Crystals of space group P3m1: volume per atom and formation energy

The volume per atom and formation energy of 7 crystals of space group P3m1 follow. They were calculated with the unnamed plane-wave code, using rVV10.

| crystal | volume per atom (Å³) | formation energy (eV/atom) |
|---|---|---|
| AlGaSbN | 19.73 | -0.09 |
| Sc5SbTe7Se2 | 29.71 | -1.07 |
| ZrSnSe2S2 | 24.95 | -0.95 |
| TaMoTe3S | 25.12 | -0.33 |
| Hf4Te3Se3S2 | 27.01 | -1.00 |
| GeBiSb3Se7 | 27.80 | -0.28 |
| HfCdGe2O5 | 15.10 | -1.69 |

There is no clear link between the volume per atom and the formation energy in these data. For the 3 crystals that contain antimony, the formation energy averages -0.48 eV/atom. The remaining crystals average -0.99 eV/atom. The highest formation energy belongs to AlGaSbN, at -0.09 eV/atom. The lowest formation energy belongs to HfCdGe2O5, at -1.69 eV/atom.